# Mean nearest-neighbour distance and band gap of crystals that contain magnesium

Below you'll find mean nearest-neighbour distance and band gap of 8 crystals that contain magnesium, as calculated with PBEsol in GPAW 26.7.0.

```
crystal,structure,mean nearest-neighbour distance (Å),band gap (eV)
Mg2CdO3,I4/mmm,2.1134,1.118
Mg2Cd2Te3S,Pmm2,2.6339,1.075
MgAg2SnSe4,I-4,2.5751,0.192
Mg2BiSbN4,I-4m2,2.2858,0.000
MgPt,P2_13,2.6367,0.000
Mg2AgAu,Heusler,2.8270,0.000
Li2MgAg3,P-3m1,2.7191,0.000
MgAg2,Immm,2.8531,0.000
```

For Mg2CdO3 the mean nearest-neighbour distance is 2.1134 Å, the smallest in the set, whereas MgAg2 reaches 2.8531 Å, the largest. Crystals with a larger band gap mostly have a smaller mean nearest-neighbour distance, though not in every case. Against the tendency, Mg2Cd2Te3S and Mg2BiSbN4 stand the other way round in mean nearest-neighbour distance: Mg2Cd2Te3S has the larger band gap (1.075 eV vs. 0.000 eV), but a mean nearest-neighbour distance of 2.6339 Å, which is larger than 2.2858 Å.

Keep in mind that PBEsol tends to give band gaps smaller than the measured values.